### Crystals that contain cadmium: mean nearest-neighbour distance, formation energy and density

Listed below are the mean nearest-neighbour distance, formation energy and density of 14 crystals that contain cadmium. The numbers come from calculations with WC as the method and SIESTA as the code. The mean atomic mass is given for reference and is obtained from the formula alone.

| crystal | structure | mean nearest-neighbour distance (Å) | formation energy (eV/atom) | density (g/cm³) | mean atomic mass (u) |
|---|---|---|---|---|---|
| TlCdI3 | Cmcm | 3.0685 | -0.8080 | 6.5 | 139.5 |
| Mg2Cd3Te5 | R3m | 2.8082 | -0.5193 | 5.0 | 102.4 |
| Cd5Se2S3 | R-3m | 2.7471 | -0.5710 | 6.5 | 81.6 |
| Mg3CdSe4 | P-43m | 2.5985 | -1.0968 | 3.8 | 62.7 |
| ZnCd3Se4 | P3m1 | 2.5830 | -0.5516 | 5.5 | 89.8 |
| SrCdPF | P4/nmm | 2.5777 | -1.9920 | 5.3 | 62.5 |
| Cd2SeS | Cm | 2.5665 | -0.5987 | 5.2 | 84.0 |
| Cd3Hg2SeS4 | R3m | 2.5572 | -0.4815 | 6.0 | 94.6 |
| MgZnCdSe3 | P3m1 | 2.5365 | -0.7915 | 4.7 | 73.2 |
| CdS | zinc blende | 2.5142 | -0.6581 | 4.9 | 72.2 |
| MgZn2Cd3O6 | P3m1 | 2.0454 | -1.5409 | 5.9 | 49.0 |
| Mg3CdF8 | C2/m | 2.0232 | -3.2650 | 3.8 | 28.1 |
| Mg2Zn3Cd3O8 | Pm | 2.0136 | -1.6300 | 5.5 | 44.4 |
| Cd2Re2O7 | Fd-3m | 2.0089 | -1.4800 | 8.8 | 64.5 |

- The formation energy spans from -3.2650 eV/atom for Mg3CdF8 to -0.4815 eV/atom for Cd3Hg2SeS4.
- In most pairs of crystals, the one with the higher mean atomic mass also has the higher formation energy.
- The mean atomic mass of TlCdI3 is higher than that of Cd5Se2S3, 139.5 u compared with 81.6 u, and still its formation energy is lower: -0.8080 eV/atom for TlCdI3, -0.5710 eV/atom for Cd5Se2S3.
- For the 6 crystals that contain selenium, the formation energy averages -0.6818 eV/atom. The others average -1.4867 eV/atom.